### Table of formation energy and volume per atom for crystals of four elements

The table lists formation energy and volume per atom for 9 crystals of four elements, all calculated with AM05 in SIESTA 5.4.2.

```json
[
  {"crystal": "LuSc2AlN4", "structure": "I-4m2", "formation energy (eV/atom)": -1.820, "volume per atom (Å³)": 11.125},
  {"crystal": "Ba2TaRuO6", "structure": "P4/mmm", "formation energy (eV/atom)": -2.574, "volume per atom (Å³)": 13.211},
  {"crystal": "BaCaSn2O6", "structure": "P4/mmm", "formation energy (eV/atom)": -2.212, "volume per atom (Å³)": 13.819},
  {"crystal": "TiTa3Zn2Si2", "structure": "Fmm2", "formation energy (eV/atom)": -0.262, "volume per atom (Å³)": 14.978},
  {"crystal": "Sr2GaAgO4", "structure": "P4/mmm", "formation energy (eV/atom)": -2.042, "volume per atom (Å³)": 15.342},
  {"crystal": "Ca2SeSO2", "structure": "R3m", "formation energy (eV/atom)": -1.716, "volume per atom (Å³)": 18.920},
  {"crystal": "Pd4PtRuBi6", "structure": "R-3", "formation energy (eV/atom)": -0.131, "volume per atom (Å³)": 22.167},
  {"crystal": "Al2GaInTe4", "structure": "I222", "formation energy (eV/atom)": -0.190, "volume per atom (Å³)": 28.416},
  {"crystal": "Rb2CdPbCl6", "structure": "P4/mmm", "formation energy (eV/atom)": -1.507, "volume per atom (Å³)": 33.006}
]
```

- In formation energy, the table spanned -2.574 eV/atom (Ba2TaRuO6) to -0.131 eV/atom (Pd4PtRuBi6).
- Where the volume per atom was larger, the formation energy was mostly higher too.
- The comparison of BaCaSn2O6 with LuSc2AlN4 ran the other way. With 13.819 Å³ against 11.125 Å³, BaCaSn2O6 had the larger volume per atom, yet its formation energy of -2.212 eV/atom was lower than the -1.820 eV/atom of LuSc2AlN4.

The calculations did not settle whether all of these crystals can be made, and some have never been made.